Listed in the table are the band gap and formation energy of 10 crystals of three elements, computed with PBEsol using the VASP code. The mean atomic mass in the table is not a calculated result. It follows directly from the chemical formula.

```
crystal    structure  mean atomic mass (u)  band gap (eV)  formation energy (eV/atom)
FeNi2Au         Pmma                  92.6            0.0                       0.055
Ta2SiGe         Pmmm                 115.7            0.0                      -0.200
Ga4In3As7        R3m                  82.0            0.0                      -0.234
BaSrHg10      P6/mmm                 185.9            0.0                      -0.291
MoAsP             Cm                  67.3            0.0                      -0.436
GaTlSe2       I4/mcm                 108.0            0.3                      -0.534
ZnGa2S4         Ama2                  47.6            1.6                      -0.736
Mg3Se2S        I-4m2                  43.8            2.7                      -1.275
MgZrN2          R-3m                  35.9            1.0                      -1.535
Sr2TiO4       I4/mmm                  41.0            2.0                      -3.184
```

If you sort the table by formation energy, you will find that a higher formation energy generally means a smaller band gap. One exception is worth pointing out: ZnGa2S4 has a higher formation energy than MgZrN2 (-0.736 eV/atom against -1.535 eV/atom), but its band gap is larger, 1.6 eV compared with 1.0 eV.